**Table of density, Drude plasma energy and product of resistivity and mean free path for elemental crystals**

This report covers 13 elemental crystals. Their density, Drude plasma energy and product of resistivity and mean free path were obtained from optB88-vdW calculations carried out with SIESTA.

```
crystal  structure  density (g/cm³)  Drude plasma energy (eV)  resistivity × mean free path (×10⁻¹⁶ Ω m²)
Na             bcc            1.071                       6.3                                      13.750
Li             bcc            0.583                       6.8                                       9.325
Pt             hcp           20.352                       7.8                                       4.044
Pt             fcc           20.535                       8.4                                       3.648
Cd             hcp            8.520                       8.6                                       9.440
Ru             hcp           12.033                       8.6                                       4.630
Mo             bcc           10.039                       8.7                                       5.851
Ta             bcc           16.561                       9.0                                       4.171
Zn             hcp            7.727                       9.1                                       9.528
Ir             hcp           21.626                       9.2                                       3.875
Cu             fcc            9.018                       9.2                                       6.684
Re             fcc           20.576                       9.7                                       4.357
Ir             fcc           21.753                      10.5                                       3.708
```

Among these crystals, Li has the lowest density, 0.583 g/cm³, while Ir (fcc) has the highest density, 21.753 g/cm³. The product of resistivity and mean free path and the density broadly run against each other here. Where the product of resistivity and mean free path is larger, the density is mostly lower.

The tendency does not hold for Zn and Li. The product of resistivity and mean free path of Zn is larger, 9.528 ×10⁻¹⁶ Ω m² compared with 9.325 ×10⁻¹⁶ Ω m², but its density, 7.727 g/cm³, is higher than that of Li, 0.583 g/cm³. Averaged over the 4 crystals that have the bcc structure, the density is 7.063 g/cm³. For the remaining crystals the average is 15.793 g/cm³.